# Table of formation energy, volume per atom and density for crystals of space group P-6m2

We now look at 8 crystals of space group P-6m2. Their formation energy, volume per atom and density, as given below, come from PBE+D3(BJ) calculations carried out in VASP 6.6.1.

```
crystal	formation energy (eV/atom)	volume per atom (Å³)	density (g/cm³)
ZrMoS4	-1.15	19.3	4.52
V2SeS3	-0.91	17.1	4.47
TaW2MoSe8	-0.64	20.2	8.74
WPF	-0.37	14.7	8.79
ScGa2AsP2	-0.19	24.2	3.67
InAuTe2	0.11	33.6	7.00
GaAuTe2	0.12	31.3	6.92
AlAuTe2	0.17	31.8	6.26
```

The highest formation energy in the table belongs to AlAuTe2 (0.17 eV/atom). The lowest formation energy belongs to ZrMoS4 (−1.15 eV/atom). Crystals with a larger volume per atom mostly have a higher formation energy as well, although this is a tendency rather than a strict rule.

An exception appears with ZrMoS4 and WPF. The formation energy of ZrMoS4 is lower (−1.15 eV/atom, against −0.37 eV/atom for WPF), even though ZrMoS4 has the larger volume per atom (19.3 Å³, against 14.7 Å³). The series AlAuTe2 0.17 eV/atom, GaAuTe2 0.12 eV/atom, InAuTe2 0.11 eV/atom changes only one element, taken from successive rows of one group. The formation energy drops at every step. If we separate out the 3 crystals that contain tellurium, their formation energy averages 0.13 eV/atom. For the rest, the average is −0.65 eV/atom.